Each of the 9 crystals that contain oxygen in the table was calculated with PBEsol in the unnamed plane-wave code, and the columns give the bulk modulus and net spin moment per atom that came out.

| crystal | structure | bulk modulus (GPa) | net moment per atom (μB) |
|---|---|---|---|
| NbRuO4 | Cmmm | 258 | 0.000 |
| ZrTiV2O8 | P1 | 190 | 0.167 |
| Ba2TaRuO6 | Fm-3m | 188 | 0.099 |
| MnGa2O4 | spinel | 180 | 0.000 |
| Ni3SO6 | R3 | 170 | 0.600 |
| CdCu3SiSnO8 | R3m | 142 | 0.214 |
| MnCdC2O6 | R-3 | 106 | 0.500 |
| Li2FeO2 | Immm | 100 | 0.400 |
| Li2MnO2 | Immm | 98 | 0.600 |

Crystals with a larger net spin moment per atom tend to have a lower bulk modulus, though this is not a strict rule. The tendency does not hold for Ni3SO6 and Li2FeO2. The net spin moment per atom of Ni3SO6 is larger, 0.600 μB compared with 0.400 μB, but its bulk modulus, 170 GPa, is higher than that of Li2FeO2, 100 GPa.

A further exception is ZrTiV2O8 compared with MnGa2O4: ZrTiV2O8 has the larger net spin moment per atom (0.167 μB against 0.000 μB), yet its bulk modulus is higher (190 GPa against 180 GPa). Among these crystals, Li2MnO2 has the lowest bulk modulus, 98 GPa, while NbRuO4 has the highest bulk modulus, 258 GPa.